Here we summarize PET-MAD-S 1.6 calculations in UPET of the change in volume per atom, substitution energy and distance to the site's neighbours for 18 strontium-doped crystals.

| crystal | crystal structure | defect | change in volume (%) | substitution energy (eV) | mean distance to neighbours (Å) |
|---|---|---|---|---|---|
| LaP | rock salt | Sr-doped, cell of 32 atoms | 0.357 | 1.2 | 3.084 |
| KAu5 | P6/mmm | Sr-doped, cell of 36 atoms | -0.180 | -1.5 | 3.532 |
| MoP | WC type | Sr-doped, cell of 36 atoms | 3.453 | 2.9 | 2.654 |
| LaB6 | Pm-3m | Sr-doped, cell of 56 atoms | 0.179 | 0.2 | 3.069 |
| LaSi2 | I4_1/amd | Sr-doped, cell of 30 atoms | 0.575 | 0.8 | 3.238 |
| MoN | P6_3/mmc | Sr-doped, cell of 32 atoms | 3.548 | 1.5 | 2.399 |
| Rb2KAu3Sb2 | R-3m | Sr-doped, cell of 32 atoms | -1.382 | -0.1 | 4.038 |
| WN | WC type | Sr-doped, cell of 36 atoms | 4.536 | -0.4 | 2.420 |
| BaAlSi | P-6m2 | Sr-doped, cell of 24 atoms | -1.122 | 0.1 | 3.548 |
| BaSi2 | CdI2 type | Sr-doped, cell of 27 atoms | -0.611 | 0.2 | 3.274 |
| La2CuSi3 | P-6m2 | Sr-doped, cell of 24 atoms | 0.675 | 0.8 | 3.264 |
| BaCaNb2O6 | P4mm | Sr-doped, cell of 40 atoms | 0.107 | -0.6 | 2.773 |
| LaZnSbS | P4/nmm | Sr-doped, cell of 32 atoms | 0.979 | 1.2 | 2.894 |
| LaTi2O6 | I-42m | Sr-doped, cell of 36 atoms | 0.450 | 3.7 | 2.784 |
| CaNi2 | cubic Laves | Sr-doped, cell of 24 atoms | 1.276 | 0.6 | 3.027 |
| NaMo3Se3 | P6_3/m | Sr-doped, cell of 28 atoms | 0.829 | -1.8 | 3.412 |
| LaAlTe3 | I-4m2 | Sr-doped, cell of 25 atoms | 0.176 | 0.4 | 3.235 |
| BaYAgTe3 | Cmcm | Sr-doped, cell of 36 atoms | -0.803 | 0.5 | 3.665 |

On the whole, a larger change in volume per atom goes with a smaller distance to the site's neighbours, but not in every case. The trend does not hold for Sr-doped NaMo3Se3 and Sr-doped BaCaNb2O6. With 0.829 % against 0.107 %, Sr-doped NaMo3Se3 has the larger change in volume per atom, and still its distance to the site's neighbours, at 3.412 Å, is larger than that of Sr-doped BaCaNb2O6, at 2.773 Å. Comparing Sr-doped La2CuSi3 with Sr-doped LaB6 gives a further exception. The change in volume per atom is larger for Sr-doped La2CuSi3 (0.675 % against 0.179 %), but the distance to the site's neighbours of Sr-doped La2CuSi3 is larger (3.264 Å against 3.069 Å).